Here are net spin moment per atom and volume per atom for 6 crystals that contain calcium. The calculations used r2SCAN and were carried out in the unnamed code.

| crystal | net moment per atom (μB) | volume per atom (Å³) |
|---|---|---|
| CaRuO3 (Pnma) | 0.4 | 11.33 |
| Ca2GaOsO6 (Fm-3m) | 0.3 | 11.51 |
| BaCaAlRuO6 (F-43m) | 0.3 | 11.63 |
| Ca2Cr2O5 (P4/mmm) | 0.7 | 11.79 |
| Sr2CaRu3O9 (P4/mmm) | 0.4 | 12.07 |
| BaCaInRuO6 (F-43m) | 0.3 | 13.32 |

No clear trend links net spin moment per atom and volume per atom in these data. The volume per atom ranges from 11.33 Å³ for CaRuO3 to 13.32 Å³ for BaCaInRuO6.